# Crystals of space group F-43m: density and mean nearest-neighbour distance

We calculated the density and mean nearest-neighbour distance of 16 crystals of space group F-43m. The method was LAK, and the program was VASP.

```
crystal,density (g/cm³),mean nearest-neighbour distance (Å)
TiSiO4,1.87,1.649
SiGeO4,2.43,1.622
Li2GaRh,5.65,2.611
LiLaHfTiO6,6.10,2.134
NaLaHfTiO6,6.27,2.139
KLaHfTiO6,6.36,2.152
SrTaSbO6,6.55,2.062
BaSrHfTiO6,6.71,2.180
BaTaSbO6,6.98,2.087
BaSrHfSnO6,7.23,2.239
AlCu2Ru,8.10,2.571
Li2GaPt,8.24,2.632
NbVMo2,8.52,2.770
Fe2RuSn,9.08,2.700
TaNbW2,15.33,2.826
TaW2Mo,15.99,2.791
```

There is a tendency for mean nearest-neighbour distance and density to move in the same direction. Crystals with a larger mean nearest-neighbour distance mostly show a higher density. An example against the trend is Li2GaRh. Its mean nearest-neighbour distance of 2.611 Å exceeds the 2.087 Å of BaTaSbO6. Its density of 5.65 g/cm³ is nonetheless lower than that of BaTaSbO6, which is 6.98 g/cm³. The mean nearest-neighbour distance grows steadily along LiLaHfTiO6 2.134 Å, NaLaHfTiO6 2.139 Å, KLaHfTiO6 2.152 Å. Only one element changes, moving down a single group.